# Crystals that contain germanium, calculated mean nearest-neighbour distance and formation energy

The mean nearest-neighbour distance and formation energy of 18 crystals that contain germanium were calculated with PBE, using GPAW, and are given in the table.

```
crystal        structure  mean nearest-neighbour distance (Å)  formation energy (eV/atom)
GeSnO4              P2/c                                1.934                      −1.587
Si2Ge4Sn3C            Cm                                2.367                       0.280
Ni3Pt5Si6Ge2          Pm                                2.390                      −0.537
SiGe                Iba2                                2.401                       0.178
Ni2Ru2SiGe         P-6m2                                2.429                      −0.267
SiGe2              P-6m2                                2.434                       0.038
PdPt3Si3Ge            Pm                                2.461                      −0.574
SiGe2Sn             C2/m                                2.490                       0.069
PdWGe              P-62m                                2.499                       0.118
Ge7Sn               Amm2                                2.519                       0.033
Ge4Sn               C2/m                                2.528                       0.026
Nb3V3GaGe             R3                                2.542                      −0.210
TaVMo8Si3Ge3          C2                                2.545                      −0.302
CaHfRu4Ge4          C2/m                                2.550                      −0.411
SiGe4Sn3           P-43m                                2.555                       0.056
Ta3NbGe2Se2           C2                                2.625                      −0.380
VMo3Si4Ge4          Imm2                                2.627                      −0.281
K4Na4SiGe3As8         C2                                2.772                      −0.345
```

Mean nearest-neighbour distance and formation energy are not clearly related here. Mean nearest-neighbour distance spans from 1.934 Å for GeSnO4 to 2.772 Å for K4Na4SiGe3As8.